Computed volume per atom, density and formation energy of selected crystals of space group P4/mmm

The volume per atom, density and formation energy in this table were calculated for 7 crystals of space group P4/mmm with r2SCAN. The calculations were run in the unnamed plane-wave code. The mean atomic mass is not a result of the calculations but follows directly from the formula.

| crystal | volume per atom (Å³) | density (g/cm³) | formation energy (eV/atom) | mean atomic mass (u) |
|---|---|---|---|---|
| Sc2CN | 12.07 | 4.0 | -1.224 | 29.0 |
| ZrHfCd2O6 | 13.64 | 7.2 | -2.407 | 59.1 |
| ZrSnPb2O6 | 13.98 | 8.6 | -2.112 | 72.0 |
| KLaHf2S6 | 24.19 | 5.0 | -1.878 | 72.7 |
| FePd | 13.70 | 9.8 | -0.124 | 81.1 |
| WMoSe6 | 29.73 | 5.3 | 0.173 | 94.2 |
| HfFePd6 | 15.12 | 12.0 | -0.523 | 109.1 |

As a rule, though with some exceptions, the crystals with the higher formation energies also have the higher mean atomic masses. Not every pair follows the pattern. For Sc2CN and ZrSnPb2O6, the formation energies are -1.224 eV/atom and -2.112 eV/atom, so Sc2CN has the higher formation energy, yet the mean atomic masses are 29.0 u and 72.0 u, and the mean atomic mass of Sc2CN is the lower one. WMoSe6 shows the highest formation energy in the table (0.173 eV/atom), while the lowest belongs to ZrHfCd2O6 (-2.407 eV/atom).